Cobalt-doped crystals and their density of states near the Fermi level and substitution energy

In this section we compare 9 cobalt-doped crystals. With PBE in VASP 6.6.1, we calculate their density of states near the Fermi level and substitution energy, which the table lists.

| crystal | crystal structure | defect | DOS within 0.4 eV of the Fermi level (states/eV per atom) | substitution energy (eV) |
|---|---|---|---|---|
| Si2GeC | Pmm2 | Co-doped, cell of 32 atoms | 0.2 | -2.710 |
| Al3NiCu2 | P2/m | Co-doped, cell of 24 atoms | 0.2 | 0.042 |
| Ni3PtSi2Ge2 | Amm2 | Co-doped, cell of 32 atoms | 0.3 | -0.100 |
| NiPtSi2 | Pmn2_1 | Co-doped, cell of 32 atoms | 0.3 | -0.215 |
| FeB4 | Pnnm | Co-doped, cell of 40 atoms | 0.4 | 0.663 |
| AlNi | CsCl type | Co-doped, cell of 32 atoms | 0.5 | 0.207 |
| ZrTi2PdSi4 | Pm | Co-doped, cell of 32 atoms | 0.6 | 0.097 |
| Os | hcp | Co-doped, cell of 36 atoms | 0.6 | 0.370 |
| YNi2 | cubic Laves | Co-doped, cell of 24 atoms | 0.8 | 0.462 |

- Most crystals follow one pattern here: the higher the substitution energy, the higher the density of states near the Fermi level.
- Co-doped FeB4 does not follow this trend. Its substitution energy is higher than that of Co-doped ZrTi2PdSi4 (0.663 eV against 0.097 eV), but its density of states near the Fermi level is lower (0.4 states/eV per atom against 0.6 states/eV per atom).
- We find a further exception in Co-doped Al3NiCu2 and Co-doped NiPtSi2. Although Co-doped Al3NiCu2 has the higher substitution energy (0.042 eV for Co-doped Al3NiCu2, -0.215 eV for Co-doped NiPtSi2), its density of states near the Fermi level of 0.2 states/eV per atom is lower than the 0.3 states/eV per atom of Co-doped NiPtSi2.

Each defect is neutral, and its energy refers to exchange of atoms with the pure elements.